# Table of maximum gap near the Fermi level and distance to the site's neighbours for antimony-doped crystals

This table gives the maximum gap near the Fermi level and distance to the site's neighbours of 14 antimony-doped crystals. The values come from r2SCAN calculations run in VASP.

| crystal | crystal structure | defect | max. gap near the Fermi level (eV) | mean distance to neighbours (Å) |
|---|---|---|---|---|
| SiSn | R3m | Sb-doped, cell of 30 atoms | 0.38 | 2.71 |
| Mg2ZnO3 | P-3m1 | Sb-doped, cell of 36 atoms | 1.87 | 2.30 |
| AlAs | wurtzite | Sb-doped, cell of 48 atoms | 2.02 | 2.61 |
| Si | diamond | Sb-doped, cell of 54 atoms | 0.78 | 2.56 |
| AlN | wurtzite | Sb-doped, cell of 72 atoms | 2.48 | 2.23 |
| TlPbI3 | Cmcm | Sb-doped, cell of 30 atoms | 1.83 | 3.15 |
| MgS | rock salt | Sb-doped, cell of 54 atoms | 2.02 | 2.77 |
| YHSe | P-6m2 | Sb-doped, cell of 24 atoms | 1.93 | 3.02 |
| Zr3Si5C8 | P-4 | Sb-doped, cell of 32 atoms | 0.64 | 2.17 |
| BeTe | zinc blende | Sb-doped, cell of 32 atoms | 2.14 | 2.42 |
| SiGe3O8 | C2 | Sb-doped, cell of 24 atoms | 1.83 | 1.98 |
| MgSiN2 | I-42d | Sb-doped, cell of 40 atoms | 1.64 | 2.34 |
| Sr3Sn2O7 | Cmcm | Sb-doped, cell of 24 atoms | 2.26 | 2.05 |
| SiC | P3m1 | Sb-doped, cell of 40 atoms | 2.13 | 2.06 |

The maximum gap near the Fermi level ranges from 0.38 eV for Sb-doped SiSn to 2.48 eV for Sb-doped AlN. Knowing the distance to the site's neighbours of a crystal here gives no clear hint about its maximum gap near the Fermi level.